## Table of density, elastic constant C11 and elastic constant C33: elemental crystals

For 6 elemental crystals we have calculated the density, elastic constant C11 and elastic constant C33 with LDA, and the runs were done in the unnamed plane-wave code. The results are tabulated below.

```
crystal  structure  density (g/cm³)  C11 (GPa)  C33 (GPa)
S           P3_221             2.52       20.1        135
Al        P6_3/mmc             2.82      128.8        124
Al             hcp             2.81      122.1        122
Se          P3_121             5.70       50.8        117
Se          P3_221             5.70       51.0        117
Mg          I4/mmm             1.87       32.7         52
```

Sorting by elastic constant C11 does not bring the elastic constant C33 into any recognisable order here. The highest elastic constant C33 in the table belongs to S (135 GPa), and the lowest to Mg (52 GPa).